Crystals of space group P-3m1: mean nearest-neighbour distance and formation energy

Scope: 8 crystals of space group P-3m1. Quantities: mean nearest-neighbour distance and formation energy. All were calculated with PBEsol in VASP 6.6.1.

| crystal | mean nearest-neighbour distance (Å) | formation energy (eV/atom) |
|---|---|---|
| Rb2Hg7 | 3.1575 | −0.2241 |
| Y3Zn2Tl | 3.0244 | −0.3846 |
| Hg3Te2S | 2.8831 | −0.0396 |
| SrHfCl2 | 2.7850 | −0.9610 |
| Sc3Ni2Pt | 2.7106 | −0.7475 |
| Cd5HgS6 | 2.7037 | −0.4471 |
| YGaN2 | 2.2684 | −0.9036 |
| Na2CoGeO4 | 2.0122 | −1.0890 |

The formation energy of Hg3Te2S is the highest in the set (−0.0396 eV/atom). The formation energy of Na2CoGeO4 is the lowest (−1.0890 eV/atom). The trend is positive. Crystals whose mean nearest-neighbour distance is larger usually show a higher formation energy. SrHfCl2 and Cd5HgS6 go against this. SrHfCl2 has the larger mean nearest-neighbour distance (2.7850 Å against 2.7037 Å), yet its formation energy is lower: −0.9610 eV/atom against −0.4471 eV/atom.